The band gaps of 6 crystals of space group P6_3/mmc that contain oxygen were calculated with RPBE, using GPAW, and are collected in the table. Structural relaxation had been carried out beforehand with PBEsol. The mean atomic mass needs no calculation beyond the formula itself.

```
crystal  mean atomic mass (u)  band gap (eV)
ScGaO3                  32.54           3.00
ScInO3                  41.55           2.55
LuGaO3                  58.54           2.53
AlInO3                  37.96           2.49
GaInO3                  46.51           1.68
GaBiO3                  65.34           1.51
```

The band gap ranges from 1.51 eV for GaBiO3 to 3.00 eV for ScGaO3. There is a general tendency for the mean atomic mass to decrease as the band gap increases. Compare ScInO3 with AlInO3: the band gap is 2.55 eV and 2.49 eV respectively, so ScInO3 has the larger band gap, yet its mean atomic mass is higher (41.55 u against 37.96 u). Compare LuGaO3 and AlInO3: the band gap is 2.53 eV and 2.49 eV, practically the same, but the mean atomic mass is 58.54 u and 37.96 u.